This table gives minimum direct gaps for 8 crystals of space group P-4m2. The values are not measured. They were calculated with PW91, using FLEUR MaX-R8.1. The structures used here are not relaxed with the same method. They were relaxed earlier with LDA. Only the mean atomic mass does not come from the calculations. It is computed from the formula.

```
crystal  minimum direct gap (eV)  mean atomic mass (u)
ScTaO4                      3.07                    48
LuNbO4                      1.97                    55
Al2AsP                      1.44                    40
Ga2AsP                      1.27                    61
GaAlAs2                     1.17                    62
GaInP2                      1.08                    62
GaInN2                      0.45                    53
In2AsP                      0.26                    84
```

In general, the mean atomic mass is lower where the minimum direct gap is larger, although there are exceptions. The tendency does not hold for Ga2AsP and GaInN2. For Ga2AsP, the minimum direct gap is 1.27 eV and the mean atomic mass is 61 u. For GaInN2, they are 0.45 eV and 53 u. So Ga2AsP has the larger minimum direct gap but the higher mean atomic mass. ScTaO4 has the largest minimum direct gap, 3.07 eV. In2AsP has the smallest, 0.26 eV.